Point defects in crystals that contain ruthenium, maximum shift of a host atom, defect formation energy and outward shift of the neighbours

This table holds calculated maximum shift of a host atom, defect formation energy and outward shift of the neighbours for 7 point defects in crystals that contain ruthenium. The method was LDA, and the program was Quantum ESPRESSO 7.5.

| crystal | crystal structure | defect | max. shift of a host atom (Å) | defect formation energy (eV) | mean outward shift of neighbours (Å) |
|---|---|---|---|---|---|
| TiIrRu2O8 | Cmm2 | O vacancy (site 3 of 4), cell of 23 atoms | 0.20 | 4.3 | -0.139 |
| LaRu2 | cubic Laves | Ru-on-La antisite, cell of 24 atoms | 0.19 | 2.7 | -0.134 |
| Al2Cu3Ru3 | R-3m | Ru-on-Cu antisite (next to 2 Cu and 6 Ru), cell of 32 atoms | 0.11 | 0.6 | 0.042 |
| Al4Ni2AgRu | P4/mmm | Ni-on-Ag antisite, cell of 32 atoms | 0.11 | -1.4 | -0.107 |
| IrRu | WC type | Ir vacancy, cell of 35 atoms | 0.05 | 2.4 | -0.039 |
| TiAlRu2 | Heusler | Ru vacancy, cell of 31 atoms | 0.03 | 2.4 | -0.025 |
| Ru | fcc | Ru vacancy, cell of 26 atoms | 0.03 | 2.8 | 0.025 |

Where the outward shift of the neighbours is larger, the maximum shift of a host atom is mostly smaller. An exception is the Ru-on-Cu antisite in Al2Cu3Ru3. Its outward shift of the neighbours, 0.042 Å, is larger than that of the Ru vacancy in TiAlRu2, -0.025 Å, but its maximum shift of a host atom, 0.11 Å, is larger than the 0.03 Å of the Ru vacancy in TiAlRu2. The defects are neutral, and their energies are for atoms exchanged with the pure elements.